# Calculated minimum direct gaps across crystals that contain indium

Using r2SCAN in GPAW, we calculated the minimum direct gaps of 11 crystals that contain indium, and the results are listed below. The structures used here had been relaxed beforehand with a different method, rev-vdW-DF2. Unlike the other columns, the mean atomic mass comes straight from the formula rather than from the calculations.

```
crystal	structure	mean atomic mass (u)	minimum direct gap (eV)
CaInH2N	P-6m2	34.2	0.808
InBN2	P-62m	38.4	1.645
InPO3	R3m	38.8	1.594
In2Ge2O5	P-3m1	50.5	0.674
AlInTeSe	P3m1	87.1	0.803
In2PI	P-6m2	96.9	0.968
GaInTeSe	P3m1	97.8	0.389
In2ICl	Amm2	98.0	1.503
YInGe2Te5	P3m1	109.7	0.815
InI	Cmcm	120.9	1.506
InGe2BiTe5	P3m1	123.0	0.749
```

In this table, minimum direct gap and mean atomic mass show no clear relation to each other.